# Effective hole mass and effective electron mass of crystals that contain selenium: calculated values

The table lists the effective hole mass and effective electron mass of 9 crystals that contain selenium, as calculated with PBEsol+D3(BJ) in GPAW. All calculations were performed on structures previously relaxed with PBE+D3(BJ). The values of mean atomic mass were obtained from the formula, not from the calculations.

| crystal | structure | hole mass (mₑ) | electron mass (mₑ) | mean atomic mass (u) |
|---|---|---|---|---|
| Sn3SeS5 | P3m1 | 0.54 | 0.354 | 66 |
| Ga4Se3S | P3m1 | 0.24 | 0.127 | 68 |
| GaInSeS | R3m | 0.23 | 0.112 | 74 |
| Ga4TeSe2S | P3m1 | 0.27 | 0.110 | 75 |
| Ga3InSe4 | P3m1 | 0.15 | 0.083 | 80 |
| In2SeS | R3m | 0.19 | 0.097 | 85 |
| GaInSe2 | P-3m1 | 0.12 | 0.071 | 86 |
| In4Se3S | P3m1 | 0.12 | 0.074 | 91 |
| Bi2SeS2 | Pm | 0.27 | 0.176 | 112 |

A tendency is seen for the effective electron mass to rise with the effective hole mass: a larger effective hole mass mostly goes with a larger effective electron mass. An exception is found in Ga4TeSe2S and Ga4Se3S: the effective hole mass of Ga4TeSe2S is larger (0.27 mₑ against 0.24 mₑ), yet its effective electron mass is smaller (0.110 mₑ against 0.127 mₑ).